Below are 7 crystals of space group Pmn2_1. For each, Debye temperature, electronic permittivity, effective electron mass and formation energy were calculated with PBEsol, using the unnamed plane-wave code.

```
crystal     elastic Debye temperature (K)  electronic relative permittivity  electron mass (mₑ)  formation energy (eV/atom)
Ca2Cl3F                            310.11                               3.2                0.90                       -2.79
SiCN2                             1055.82                               5.7                0.63                       -0.11
CsRbPb2I6                          102.89                               5.1                0.48                       -1.20
CsRbPb2Br6                         119.64                               4.1                0.61                       -1.41
Bi2IBrO2                           171.35                               7.5                0.57                       -1.08
ZrGeO4                             641.66                               5.0                0.39                       -2.53
CsRbPb2Cl6                         140.63                               3.5                0.81                       -1.55
```

SiCN2 has the highest Debye temperature in the table, 1055.82 K. The lowest Debye temperature belongs to CsRbPb2I6, with 102.89 K. Sorting by electronic permittivity gives no clear order in the Debye temperature. The electronic permittivity is almost equal for CsRbPb2I6 (5.1) and ZrGeO4 (5.0). The Debye temperature is not: 102.89 K for CsRbPb2I6, 641.66 K for ZrGeO4.